A table of elastic constant C12, Poisson's ratio and Debye temperature for crystals that contain gallium

For 11 crystals that contain gallium, the elastic constant C12, Poisson's ratio and Debye temperature were calculated with PET-MAD-S 1.6. The calculations were done in UPET. The table shows the results.

```
crystal     structure  C12 (GPa)  Poisson's ratio  elastic Debye temperature (K)
GaAg2Sn         P-6m2         59            0.446                            117
Ga3InSb2N2        R3m         59            0.359                            236
Ga2TeS           R-3m         46            0.330                            236
YGa3N4          P-43m        131            0.320                            480
SrAl2GaSi       P-3m1         36            0.317                            300
Ga2In2SbP3        R3m         39            0.282                            286
GaTe        rock salt         33            0.277                            239
GaInSbAs         P3m1         37            0.269                            246
Ga5InP6          P3m1         45            0.249                            390
Ga3As2P          P3m1         39            0.237                            349
GaB2SbAs2        P3m1         46            0.212                            441
```

The highest Poisson's ratio in the table belongs to GaAg2Sn (0.446). The lowest Poisson's ratio belongs to GaB2SbAs2 (0.212). Crystals with a higher Debye temperature tend to have a lower Poisson's ratio. This is a general trend and not a strict rule. One exception can be seen when YGa3N4 is compared with GaInSbAs. YGa3N4 has the higher Debye temperature, 480 K against 246 K. But its Poisson's ratio is higher, 0.320 against 0.269.